For 6 crystals of space group Pc we compute the formation energy, longitudinal speed of sound and bulk modulus with PBE in VASP. The table gives the values. Unlike the other columns, the mean atomic mass results from the formula alone.

| crystal | formation energy (eV/atom) | longitudinal speed of sound (km/s) | mean atomic mass (u) | bulk modulus (GPa) |
|---|---|---|---|---|
| HfVO4 | -2.9089 | 6.405 | 48.90 | 197 |
| Ta2AsP | -0.7203 | 5.398 | 116.95 | 190 |
| Fe2SbAsS2 | -0.3835 | 6.322 | 62.08 | 128 |
| TaNbAsP | -0.7838 | 5.880 | 94.94 | 182 |
| HfGeO4 | -2.5550 | 6.247 | 52.52 | 199 |
| TaNbN2 | -1.1360 | 7.527 | 75.47 | 326 |

The bulk modulus and the formation energy tend to run in opposite directions: where the bulk modulus is higher, the formation energy is usually lower. A comparison of TaNbN2 and HfVO4 runs against this tendency. TaNbN2 has the higher bulk modulus of the two (326 GPa against 197 GPa), while its formation energy (-1.1360 eV/atom) is higher than that of HfVO4 (-2.9089 eV/atom). The bulk modulus is highest for TaNbN2, at 326 GPa, and lowest for Fe2SbAsS2, at 128 GPa.